## The density, minimum optical phonon frequency, elastic constant C12 and Young's modulus of crystals that contain zinc

The table below lists the density, minimum optical phonon frequency, elastic constant C12 and Young's modulus of 13 crystals that contain zinc. All values were calculated with MACE-MPA-0+D3(BJ) in MACE.

| crystal | density (g/cm³) | min. optical phonon at Γ (cm⁻¹) | C12 (GPa) | Young's modulus (GPa) |
|---|---|---|---|---|
| ZnTeO4 (F-43m) | 2.56 | -99.17 | 51 | 17.2 |
| ZnSnSe2 (R3m) | 5.31 | 29.80 | 30 | 31.4 |
| MgZnCd2Te4 (P3m1) | 5.18 | 20.40 | 36 | 34.5 |
| ZnHgTeSe (R3m) | 6.80 | 25.98 | 34 | 38.1 |
| Zn3Hg3SeS5 (P3m1) | 6.22 | 17.51 | 48 | 48.8 |
| Mg3ZnSe4 (P3m1) | 3.73 | 38.12 | 44 | 49.0 |
| CaZnO2 (R3m) | 3.85 | 88.41 | 81 | 55.2 |
| Mg2Zn3HgS6 (P3m1) | 4.11 | 26.09 | 55 | 59.3 |
| Zn2Be3Cd2Se7 (R3m) | 5.12 | 23.28 | 45 | 66.8 |
| MgZn4S5 (R3m) | 3.69 | 40.84 | 54 | 69.0 |
| Zn5HgS6 (P3m1) | 4.87 | 26.76 | 61 | 70.2 |
| ZnAl4As4Se (R3m) | 4.03 | 45.35 | 62 | 89.8 |
| Sc2Zn2CdO6 (R3m) | 4.97 | 39.44 | 121 | 96.0 |

Where the Young's modulus is higher, the elastic constant C12 is usually higher too. ZnHgTeSe and ZnTeO4 form an exception. The Young's modulus of ZnHgTeSe (38.1 GPa) is higher than that of ZnTeO4 (17.2 GPa). Even so, the elastic constant C12 of ZnHgTeSe (34 GPa) is lower than that of ZnTeO4 (51 GPa). Among these crystals, Sc2Zn2CdO6 reaches the highest Young's modulus. The crystal with the lowest Young's modulus is ZnTeO4.

By convention, the table reports imaginary phonon frequencies with a negative sign. Any negative entry therefore marks the structure as unstable in this form. Whether each of these crystals can actually be made is not settled by such calculations. Some are known only on paper.